# Crystals of space group P4/nmm: mean nearest-neighbour distance and Young's modulus

Below are mean nearest-neighbour distance and Young's modulus of 7 crystals of space group P4/nmm, calculated with PBEsol using VASP 6.6.1. The column of mean atomic mass is taken from the formulas alone.

```
crystal  mean nearest-neighbour distance (Å)  mean atomic mass (u)  Young's modulus (GPa)
KMnBi                                   3.03                 101.0                     35
LuBrO                                   2.46                  90.3                     55
KMnSb                                   2.96                  71.9                     40
NbV                                     2.66                  71.9                     79
KMnAs                                   2.76                  56.3                     44
CaHgF4                                  2.37                  52.8                     74
MgZnO2                                  2.11                  30.4                    240
```

Crystals with a higher Young's modulus mostly have a smaller mean nearest-neighbour distance. Compare NbV with LuBrO. NbV has the higher Young's modulus, 79 GPa against 55 GPa, and still its mean nearest-neighbour distance of 2.66 Å is larger than the 2.46 Å of LuBrO.

The Young's modulus decreases step by step along KMnAs 44 GPa, KMnSb 40 GPa, KMnBi 35 GPa, in which a single element moves down its group. Of all entries, MgZnO2 has the highest Young's modulus (240 GPa) and KMnBi the lowest (35 GPa).